# Mean nearest-neighbour distance and density in crystals of space group P4/mmm, computed values

Calculated values only: mean nearest-neighbour distance and density of 13 crystals of space group P4/mmm, obtained with UPET at the PET-MAD-S 1.6 level. The mean atomic mass is not a calculated result. It follows directly from the formula.

```
crystal    mean nearest-neighbour distance (Å)  mean atomic mass (u)  density (g/cm³)
HgPbTe2                                 3.1623                   166            8.604
BaSrZr2O6                               2.2492                    50            5.752
TaVAl6                                  2.6820                    49            5.440
AlSb                                    2.8614                    74            5.187
ZrTi3N4                                 2.1047                    36            5.854
VInPb2O6                                2.1009                    68            8.618
AlMo3                                   2.7032                    79            8.559
MgScAg2                                 2.9279                    71            6.126
CdSnTeSe                                2.9915                   109            6.569
Al2RhRu                                 2.5817                    64            8.084
CsSnICl2                                3.0846                    90            3.841
Sn2TeS                                  3.0649                    99            5.705
InCu                                    2.8271                    89            8.790
```

The mean nearest-neighbour distance ranges from 2.1009 Å for VInPb2O6 to 3.1623 Å for HgPbTe2. The mean nearest-neighbour distance mostly follows the mean atomic mass: the higher the one, the larger the other, with some exceptions. Not every pair fits. VInPb2O6 has 68 u for the mean atomic mass and TaVAl6 has 49 u, but the mean nearest-neighbour distance of VInPb2O6 (2.1009 Å) is smaller than that of TaVAl6 (2.6820 Å).

Some of these crystals exist only on paper. Calculations like these cannot say which ones can be made.